Table of minimum optical phonon frequency, estimated Vickers hardness and lattice parameter b: crystals of space group Cm

This table holds calculated minimum optical phonon frequency, estimated Vickers hardness and lattice parameter b for 7 crystals of space group Cm. The method is Tersoff, and the program is LAMMPS.

```
crystal,min. optical phonon at Γ (cm⁻¹),estimated Vickers hardness (GPa),b (Å)
SiGe11,109.15,8.73,3.9867
Si5Ge7,104.42,8.51,3.9369
Si7Ge5,108.98,8.36,3.9062
Si9Ge5,103.49,8.33,3.8982
Si9Ge,145.29,7.96,3.8578
Si11Ge,132.84,7.93,3.8549
Si13Ge,122.52,7.91,3.8531
```

Lattice parameter b and estimated Vickers hardness put the crystals in identical order. Estimated Vickers hardness ranges from 7.91 GPa for Si13Ge to 8.73 GPa for SiGe11.